Density of states near the Fermi level, mean nearest-neighbour distance and density of crystals of space group I4/mmm

Using VASP 6.6.1 with vdW-DF-cx, we obtained the density of states near the Fermi level, mean nearest-neighbour distance and density of 9 crystals of space group I4/mmm, listed in the table below.

```
crystal	DOS within 0.2 eV of the Fermi level (states/eV per atom)	mean nearest-neighbour distance (Å)	density (g/cm³)
Cu3Si	0.234	2.5435	7.8
BaPt2B2	0.271	2.4162	10.6
Cu3Ge	0.267	2.5936	8.8
BaMn2Pb2	0.409	2.9250	8.4
Cu3Sn	0.243	2.6951	9.2
BaIr2B2	0.252	2.3840	10.4
ScCu3	0.468	2.6669	7.1
BaMn2Sn2	0.409	2.8680	6.6
BaMn2In2	1.100	2.9093	6.3
```

The table shows a tendency for the mean nearest-neighbour distance to drop as the density rises. An exception appears between Cu3Sn (density 9.2 g/cm³, mean nearest-neighbour distance 2.6951 Å) and Cu3Si (density 7.8 g/cm³, mean nearest-neighbour distance 2.5435 Å). The density is higher for Cu3Sn, but its mean nearest-neighbour distance is larger. At the top of the mean nearest-neighbour distance range stands BaMn2Pb2 with 2.9250 Å. At the bottom stands BaIr2B2 with 2.3840 Å.